Calculated density of states near the Fermi level, change in volume per atom and distance to the site's neighbours of germanium-doped crystals

The following table contains calculated density of states near the Fermi level, change in volume per atom and distance to the site's neighbours for 11 germanium-doped crystals. The calculations were done with r2SCAN in VASP 6.6.1.

| crystal | crystal structure | defect | DOS within 0.4 eV of the Fermi level (states/eV per atom) | change in volume (%) | mean distance to neighbours (Å) |
|---|---|---|---|---|---|
| V3Si | Pm-3n | Ge-doped, cell of 32 atoms | 1.181 | 0.468 | 2.654 |
| Co3Si | P6_3/mmc | Ge-doped, cell of 24 atoms | 1.095 | 0.963 | 2.459 |
| TiAl | P4/mmm | Ge-doped, cell of 32 atoms | 0.772 | −0.374 | 2.821 |
| TaNbCN | Pmm2 | Ge-doped, cell of 32 atoms | 0.519 | 3.817 | 2.435 |
| GaIn2Te2Se | P3m1 | Ge-doped, cell of 24 atoms | 0.391 | 0.031 | 2.964 |
| SnSb2Te2Se2 | R-3m | Ge-doped, cell of 28 atoms | 0.384 | −1.060 | 2.858 |
| Cu3AsS4 | P-43m | Ge-doped, cell of 32 atoms | 0.383 | −0.431 | 2.266 |
| SrAuSi3 | I4mm | Ge-doped, cell of 25 atoms | 0.249 | 0.873 | 2.620 |
| SrHfSb2 | R-3m | Ge-doped, cell of 28 atoms | 0.202 | −1.071 | 2.988 |
| Ga2InBi2Sb | P3m1 | Ge-doped, cell of 24 atoms | 0.134 | 0.970 | 2.811 |
| AlB2 | P6/mmm | Ge-doped, cell of 24 atoms | 0.117 | 3.007 | 2.455 |

The lowest density of states near the Fermi level in this set is that of Ge-doped AlB2 (0.117 states/eV per atom), and the highest is that of Ge-doped V3Si (1.181 states/eV per atom). The density of states near the Fermi level and the change in volume per atom do not appear to be related in any clear way here. Separating the 3 crystals that contain silicon from the rest gives mean densities of states near the Fermi level of 0.842 states/eV per atom and 0.363 states/eV per atom, respectively.